Using PBEsol as implemented in the unnamed code, the transverse speed of sound, minimum direct gap and Poisson's ratio were calculated for 10 crystals of two elements. The results are shown below.

| crystal | transverse speed of sound (km/s) | minimum direct gap (eV) | Poisson's ratio |
|---|---|---|---|
| Si7Ge (Pm) | 4.65 | 0.29 | 0.231 |
| FeF2 (rutile) | 2.76 | 0.23 | 0.361 |
| InS (Pnnm) | 1.97 | 1.46 | 0.244 |
| MgCl2 (Pnnm) | 2.99 | 4.78 | 0.250 |
| TiO2 (C2/c) | 1.83 | 3.59 | 0.354 |
| LaN (wurtzite) | 1.82 | 1.39 | 0.399 |
| Bi2Se3 (P-3m1) | 1.30 | 0.35 | 0.295 |
| CrSi2 (P6_422) | 5.69 | 0.53 | 0.186 |
| TiC (zinc blende) | 2.96 | 0.35 | 0.408 |
| Lu2Se3 (Immm) | 2.01 | 1.65 | 0.235 |

In this set, no crystal has a minimum direct gap above that of MgCl2 (4.78 eV), and none has one below that of FeF2 (0.23 eV). The minimum direct gap does not follow the transverse speed of sound in any clear way for these crystals. The transverse speed of sound is 1.83 km/s for TiO2 and 1.82 km/s for LaN, nearly the same. The minimum direct gap, however, is 3.59 eV for the first and 1.39 eV for the second.